The degree of spin polarisation near the Fermi level and net spin moment per atom shown here were calculated for 16 crystals that contain cobalt with SIESTA at the PBE level. Before these calculations, the structures were relaxed with LDA.

| crystal | structure | degree of spin polarisation (%) | net moment per atom (μB) |
|---|---|---|---|
| TaCo4Ni2Mo | Amm2 | 37.2 | 0.113 |
| LaCo3B | Pm-3m | 50.7 | 0.115 |
| AlCo6W | P4/mmm | 25.2 | 0.136 |
| La2Co3AuSi4 | P-4m2 | 10.1 | 0.204 |
| CoNiC2 | P4/mmm | 23.5 | 0.235 |
| FeCoC2O6 | R-3 | 100.0 | 0.700 |
| Co3Ni3Pt2 | P-4m2 | 64.9 | 0.990 |
| FeCoNi4Pt2 | Pmmm | 68.8 | 1.046 |
| Co4Cu | Immm | 67.7 | 1.270 |
| Mn2Co4SiSb | R-3m | 3.5 | 1.328 |
| Mn2Co4GeSb | R-3m | 57.2 | 1.367 |
| Mn2CoRu | Pmmm | 20.5 | 1.383 |
| Fe2CoNi | Pmmm | 5.5 | 1.646 |
| Fe3CoNiPt | P3m1 | 45.6 | 1.738 |
| Fe3CoNiPd | P4mm | 68.3 | 1.837 |
| Fe3CoNiPt | P4mm | 66.4 | 1.846 |

No consistent trend connects the degrees of spin polarisation near the Fermi level to the net spin moments per atom in this set. The mean net spin moment per atom is 1.469 μB among the 6 crystals that contain iron and 0.714 μB among the others.